**Minimum direct gaps across a set of crystals of space group I-4m2**

We take 15 crystals of space group I-4m2 and compare their minimum direct gaps, calculated with B3LYP using VASP 6.6.1. The atoms sit where a prior PBEsol relaxation put them. The mean atomic mass is not a calculated result. It follows directly from the formula.

```
crystal     mean atomic mass (u)  minimum direct gap (eV)
Hg3Te2Se                  155.99                    0.244
Pb5SeS4                   124.32                    1.570
Cd3Te2Se                  111.90                    1.684
ZnCd2Te2Se                104.06                    1.803
In3SbAs2                  102.68                    0.456
BeCd2Te2Se                 94.67                    2.193
Zn3Te2Se                   88.39                    2.380
Ga3SbAs2                   80.13                    1.043
Mg3Te2Se                   67.85                    3.509
Si4Ge5Sn                   59.42                    1.364
ZrHf2SiO8                  50.36                    6.249
Hf2SiGeO8                  48.81                    7.165
Al2InN3                    35.13                    3.453
MgZn2O3                    33.84                    3.592
Mg4CdO5                    28.96                    3.766
```

The minimum direct gap spans from Hg3Te2Se, at 0.244 eV, to Hf2SiGeO8, at 7.165 eV. Crystals with a larger minimum direct gap tend to have a lower mean atomic mass, though not in every case. The trend fails for ZnCd2Te2Se and Ga3SbAs2. ZnCd2Te2Se leads in minimum direct gap, 1.803 eV to 1.043 eV, and yet its mean atomic mass of 104.06 u is higher than the 80.13 u of Ga3SbAs2. The same thing happens with BeCd2Te2Se and Si4Ge5Sn. BeCd2Te2Se has the larger minimum direct gap of the two, 2.193 eV compared with 1.364 eV, and still its mean atomic mass of 94.67 u is higher than that of Si4Ge5Sn, which is 59.42 u. Swap one element for the next one down the group and the minimum direct gap goes down: Zn3Te2Se 2.380 eV, Cd3Te2Se 1.684 eV, Hg3Te2Se 0.244 eV. For the 4 crystals that contain oxygen, the mean minimum direct gap comes to 5.193 eV. The others average 1.791 eV.